## Maximum zone-centre phonon frequency without LO shift and density of states near the Fermi level across crystals of four elements

We collect here the maximum zone-centre phonon frequency without LO shift and density of states near the Fermi level of 9 crystals of four elements. LDA calculations in VASP provide every value.

\begin{tabular}{lrrr}
\hline
crystal & structure & max. phonon at Γ, no LO shift (cm⁻¹) & DOS within 0.2 eV of the Fermi level (states/eV per atom) \\
\hline
GaInSbAs & R3m & 246.5 & 0.1 \\
TiNiWMo & F-43m & 257.6 & 1.2 \\
NaTiAsCl & R3m & 305.0 & 0.7 \\
Ga3SbAsP & P3m1 & 349.8 & 0.0 \\
Ga2InAs2N & P3m1 & 578.2 & 0.1 \\
Ba2TiNbO6 & P4/mmm & 622.9 & 0.2 \\
Ba2CuHgO4 & P4/mmm & 625.5 & 0.1 \\
Al2Ga2PN3 & Pmm2 & 685.5 & 0.0 \\
NbW2CN2 & P-6m2 & 711.8 & 0.3 \\
\hline
\end{tabular}

At the top of the range in maximum zone-centre phonon frequency without LO shift stands NbW2CN2 with 711.8 cm⁻¹. At the bottom stands GaInSbAs with 246.5 cm⁻¹. The maximum zone-centre phonon frequency without LO shift varies from crystal to crystal without any evident link to the density of states near the Fermi level. Of the crystals in the table, 3 contain nitrogen. Their mean maximum zone-centre phonon frequency without LO shift is 658.5 cm⁻¹, against 401.2 cm⁻¹ for the remainder.